**Density, mean nearest-neighbour distance and formation energy for a set of crystals that contain zinc**

Here 8 crystals that contain zinc are compared by their density, mean nearest-neighbour distance and formation energy, each value calculated with MACE-MPA-0 as implemented in MACE.

| crystal | density (g/cm³) | mean nearest-neighbour distance (Å) | formation energy (eV/atom) |
|---|---|---|---|
| LaZnNi4 (P-6m2) | 8.10 | 2.54 | -0.34 |
| ZnPbTeS (R3m) | 5.83 | 2.67 | -0.37 |
| Zn3CdO4 (Pm) | 5.75 | 2.02 | -1.44 |
| Zn2SnO3 (I-4m2) | 5.70 | 2.07 | -1.33 |
| MgZn3Cd3O7 (Cm) | 5.62 | 2.06 | -1.54 |
| Zn2Cd2SeS3 (Amm2) | 4.60 | 2.44 | -0.70 |
| MgZn2O3 (Cm) | 4.56 | 1.99 | -1.96 |
| MgZnO2 (Cmmm) | 3.94 | 1.97 | -2.15 |

The mean nearest-neighbour distance ranges from 1.97 Å for MgZnO2 up to 2.67 Å for ZnPbTeS. Formation energy and mean nearest-neighbour distance tend to move together here, a higher formation energy mostly coming with a larger mean nearest-neighbour distance. Compare LaZnNi4 with ZnPbTeS. With -0.34 eV/atom against -0.37 eV/atom, LaZnNi4 has the higher formation energy, and still its mean nearest-neighbour distance is smaller: 2.54 Å against 2.67 Å.